### Data on crystals with the rock-salt structure: lattice parameter a and shear modulus

The table below lists the lattice parameter a and shear modulus of 10 crystals with the rock-salt structure, all calculated with PET-OMat-S in UPET 0.3.1.

```
crystal  a (Å)  shear modulus (GPa)
LaO      5.161                   49
YP       5.672                   56
NiH      3.713                   59
AlN      4.068                  188
YSb      6.208                   31
YBi      6.340                   26
LaN      5.308                   65
YAs      5.830                   49
LaAs     6.195                   36
CoO      4.289                   69
```

There is a general tendency for the lattice parameter a to be smaller in crystals whose shear modulus is higher. CoO and NiH go against this: CoO has the higher shear modulus of the two (69 GPa against 59 GPa), yet its lattice parameter a is larger (4.289 Å against 3.713 Å). Among the entries, AlN has the highest shear modulus at 188 GPa, while YBi has the lowest, at 26 GPa. Going down the group in the series YP 56 GPa, YAs 49 GPa, YSb 31 GPa, YBi 26 GPa, the shear modulus falls at each step.